Take 11 crystals of space group P2/c. Their mean nearest-neighbour distance and lattice parameter c, as listed below, were obtained from SevenNet-0+D3(BJ) calculations in SevenNet.

| crystal | mean nearest-neighbour distance (Å) | c (Å) |
|---|---|---|
| ZrI4 | 2.8000 | 6.93 |
| ZrCl4 | 2.4097 | 6.22 |
| HfCl4 | 2.3848 | 6.20 |
| SnCl4 | 2.4061 | 6.13 |
| TiCl4 | 2.2610 | 5.90 |
| ZrTiO4 | 1.9589 | 5.80 |
| LaTaO4 | 2.0107 | 5.49 |
| NbBiO4 | 2.0063 | 5.42 |
| YTaO4 | 1.9862 | 5.33 |
| LiLuF4 | 1.9725 | 5.19 |
| TaGaO4 | 1.9397 | 5.00 |

In the table, ZrI4 has the largest lattice parameter c. That value is 6.93 Å. At the other end sits TaGaO4, with 5.00 Å. Now compare the mean nearest-neighbour distance with the lattice parameter c. Crystals whose mean nearest-neighbour distance is larger mostly have a larger lattice parameter c too. This is a tendency, not a strict rule. Compare NbBiO4 with ZrTiO4. The mean nearest-neighbour distance is 2.0063 Å for NbBiO4 and 1.9589 Å for ZrTiO4. The lattice parameter c is 5.42 Å for NbBiO4 and 5.80 Å for ZrTiO4. So here the trend breaks, since the lattice parameter c of NbBiO4 is smaller. Now split the table. 3 crystals contain zirconium. Their mean lattice parameter c is 6.32 Å. The others average 5.58 Å.